## Calculated maximum gap near the Fermi level and maximum atomic spin moment of point defects in crystals that contain carbon

Here are 13 point defects in crystals that contain carbon with their maximum gap near the Fermi level and maximum atomic spin moment, all calculated with HSE06 in VASP. The geometries are those relaxed with PBE, a separate step with another method.

| crystal | crystal structure | defect | max. gap near the Fermi level (eV) | max. spin moment of an atom (μB) |
|---|---|---|---|---|
| SnC | zinc blende | Sn vacancy, cell of 31 atoms | 0.462 | 0.4 |
| TiSi5C6 | P3m1 | 5.56% B | 0.527 | 0.3 |
| Si4PbC5 | R3m | N-doped, cell of 30 atoms | 0.626 | 0.1 |
| Si5SnC6 | P3m1 | C interstitial, cell of 37 atoms | 1.125 | 0.4 |
| SrC2 | I4/mmm | C vacancy, cell of 23 atoms | 1.234 | 0.7 |
| Al2CS | R3m | P-doped, cell of 64 atoms | 1.296 | 0.0 |
| SiC | P6_3mc | C interstitial, cell of 33 atoms | 1.486 | 0.0 |
| Cs4PdPtC4 | P-3m1 | 25% Ba | 1.578 | 0.1 |
| HfSiC2 | R3m | Nb-doped, +2.25% biaxial strain in the (0001) plane, cell of 28 atoms | 1.750 | 0.2 |
| AlAuC2N4 | C2/m | N vacancy (site 1 of 2), cell of 23 atoms | 2.198 | 0.1 |
| MnCO3 | R-3c | Cu-doped, cell of 40 atoms | 3.258 | 4.6 |
| ZnCO3 | R-3c | Sb-doped, cell of 40 atoms | 4.106 | 0.4 |
| NiCO3 | R-3c | Co-doped, cell of 40 atoms | 4.714 | 2.7 |

The maximum atomic spin moment tells you little about the maximum gap near the Fermi level here. The two show no clear link in this table. The maximum gap near the Fermi level is largest for Co-doped NiCO3, at 4.714 eV, and smallest for the Sn vacancy in SnC, at 0.462 eV. The crystals that contain oxygen (3 of them) have a mean maximum gap near the Fermi level of 4.026 eV, the others one of 1.228 eV.